## Sheets that contain sulfur: electron affinity, mean nearest-neighbour distance, band gap and ionisation energy

The electron affinity, mean nearest-neighbour distance, band gap and ionisation energy given here for 6 sheets that contain sulfur are calculated values (PBE+rVV10L, VASP 6.6.1).

| crystal | form | electron affinity (eV) | mean nearest-neighbour distance (Å) | band gap (eV) | ionisation energy (eV) |
|---|---|---|---|---|---|
| ZrTiSnS6 | single layer | 5.901 | 2.4819 | 0.51 | 6.409 |
| Sn2SeS | 2 layers | 3.699 | 2.6898 | 0.67 | 4.364 |
| TiS2 | single layer | 6.051 | 2.4441 | 0.73 | 6.779 |
| ZrTiPtS6 | single layer | 5.224 | 2.4424 | 0.88 | 6.104 |
| MoS2 | 5 layers | 4.351 | 2.4078 | 1.07 | 5.416 |
| InS | single layer | 4.608 | 2.5421 | 1.80 | 6.412 |

The highest ionisation energy in the table is found for TiS2, with 6.779 eV. The lowest ionisation energy is that of Sn2SeS, with 4.364 eV. Crystals with a larger electron affinity tend to have a higher ionisation energy, although not without exception. ZrTiSnS6 and InS do not follow this trend. ZrTiSnS6 has the larger electron affinity (5.901 eV against 4.608 eV), but its ionisation energy is lower (6.409 eV against 6.412 eV). The mean ionisation energy is 6.431 eV over the 3 entries that contain titanium and 5.397 eV over all other entries.